**Calculated band gap, ionisation energy and electron affinity for sheets that contain tellurium**

Below are the band gap, ionisation energy and electron affinity of 6 sheets that contain tellurium, all computed with PW91 using GPAW 26.7.0. The structures were relaxed beforehand with rev-vdW-DF2, a different method.

```
crystal,form,band gap (eV),ionisation energy (eV),electron affinity (eV)
MoTe2,single layer,1.09,4.92,3.83
WTeS,2 layers,1.00,5.72,4.72
WMoTe3Se,2 layers,0.92,4.52,3.59
GeSnBi4Te8,single layer,0.76,4.81,4.04
CdPTe3,single layer,0.72,5.12,4.40
SnBiSbTe4,"turned 180°, Te over a deeper Te",0.54,4.63,4.08
```

WTeS tops the table in ionisation energy with 5.72 eV, while WMoTe3Se is at the bottom with 4.52 eV. A higher ionisation energy tends to go with a larger electron affinity. Not all crystals follow this. MoTe2 has a higher ionisation energy than SnBiSbTe4 (4.92 eV against 4.63 eV) but a smaller electron affinity (3.83 eV against 4.08 eV).